### Mean nearest-neighbour distance and electron affinity of films that contain fluorine

For 10 films that contain fluorine I calculated the mean nearest-neighbour distance and electron affinity with PBEsol, using VASP, and collected the results below.

\begin{tabular}{lrrrr}
\hline
crystal & crystal structure & film & mean nearest-neighbour distance (Å) & electron affinity (eV) \\
\hline
BaZnAsF(100) & P4/nmm & 8.4 Å & 2.4951 & 2.65 \\
BaCdAsF(100) & P4/nmm & 4.4 Å & 2.5681 & 2.91 \\
Na3Cu2F5(110) & I4/mmm & 7.1 Å & 2.0525 & 2.68 \\
CsScF4(100) & I-4m2 & 8.1 Å & 2.1079 & 1.69 \\
LiInF4(010) & Pbcn & 17.6 Å & 1.9734 & 6.15 \\
Cs2NiF6(110) & Fm-3m & 9.4 Å & 2.0707 & 6.04 \\
RbSO2F(001) & P2\_1/m & 20.4 Å & 1.8301 & 2.28 \\
SrZnAsF(100) & P4/nmm & 8.1 Å & 2.4212 & 2.59 \\
LuF3(10-10) & P-3m1 & 16.5 Å & 2.1523 & 2.02 \\
Na2Li3F5(001) & – & 10 Å, Na at the surface & 2.0017 & 0.66 \\
\hline
\end{tabular}

There is no clear trend linking electron affinity to mean nearest-neighbour distance among these crystals. Look at LiInF4(010) and Na2Li3F5(001): mean nearest-neighbour distance of 1.9734 Å and 2.0017 Å, nearly equal, electron affinity of 6.15 eV and 0.66 eV, clearly not.